### Mean nearest-neighbour distance, formation energy and density across crystals of space group P-6m2

For 8 crystals of space group P-6m2, mean nearest-neighbour distance, formation energy and density were calculated with PET-OMat-S using UPET 0.3.1. The results are tabulated below. Unlike the other columns, the mean atomic mass comes from the formula alone.

| crystal | mean atomic mass (u) | mean nearest-neighbour distance (Å) | formation energy (eV/atom) | density (g/cm³) |
|---|---|---|---|---|
| NiCu3 | 62.33 | 2.520 | 0.0137 | 9.0 |
| V2SeS | 53.23 | 2.419 | -0.6702 | 6.1 |
| AgSn2Bi2Sb | 147.50 | 3.119 | 0.1640 | 8.7 |
| Zr3Hf2Ga | 116.73 | 3.065 | -0.1089 | 8.8 |
| LaCeAl2Sn2 | 95.07 | 2.884 | -0.5196 | 6.0 |
| Co3Mo | 68.19 | 2.494 | 0.1721 | 9.3 |
| Y2GaP3 | 56.74 | 2.751 | -0.8696 | 4.4 |
| ZrTiGe2 | 71.09 | 2.654 | -0.5999 | 6.2 |

Where the density is higher, the formation energy is mostly higher as well. NiCu3 departs from this. Its density is higher than that of AgSn2Bi2Sb (9.0 g/cm³ against 8.7 g/cm³), yet its formation energy is lower (0.0137 eV/atom against 0.1640 eV/atom).